### Results for point defects in crystals that contain cadmium: defect formation energy and density of states near the Fermi level

In the table that follows, 12 point defects in crystals that contain cadmium are listed together with their defect formation energy and density of states near the Fermi level. These values were not measured but calculated, with r2SCAN in VASP 6.6.1.

| crystal | crystal structure | defect | defect formation energy (eV) | DOS within 0.4 eV of the Fermi level (states/eV per atom) |
|---|---|---|---|---|
| MgCdAg2 | Heusler | Cd-on-Ag antisite, cell of 32 atoms | 0.176 | 0.26 |
| Li2CdAu | Heusler | Au-on-Li antisite, cell of 32 atoms | 0.191 | 0.27 |
| Zn5Cd | P-6m2 | Zn vacancy (site 3 of 3), cell of 23 atoms | 0.223 | 0.24 |
| ScCd3 | P6_3/mmc | Cd-on-Sc antisite, cell of 24 atoms | 0.418 | 0.51 |
| Zr5CdPb3 | P6_3/mcm | Cd vacancy, cell of 35 atoms | 0.693 | 0.74 |
| Cd2SeS | R-3m | H interstitial, cell of 29 atoms | 0.873 | 0.07 |
| Li2CdPd | Heusler | Li vacancy, cell of 31 atoms | 0.944 | 0.30 |
| SrCd2Sb2 | P-3m1 | H interstitial, cell of 46 atoms | 1.366 | 0.09 |
| La2CdNiSb4 | P-4m2 | Ni-on-Sb antisite (site 2 of 3), cell of 32 atoms | 1.608 | 0.51 |
| CdO | rock salt | Cd vacancy, cell of 31 atoms | 2.067 | 0.51 |
| CsCd4As3 | R-3m | Cs vacancy, cell of 31 atoms | 2.240 | 0.24 |
| MgCd3Se4 | R-3m | Cd vacancy (site 1 of 2), cell of 31 atoms | 2.847 | 0.48 |

The values of the density of states near the Fermi level were scattered without a clear pattern when set against the defect formation energy. Among the crystals of the table, the Cd vacancy in Zr5CdPb3 had the highest density of states near the Fermi level, at 0.74 states/eV per atom, and the H interstitial in Cd2SeS the lowest, at 0.07 states/eV per atom.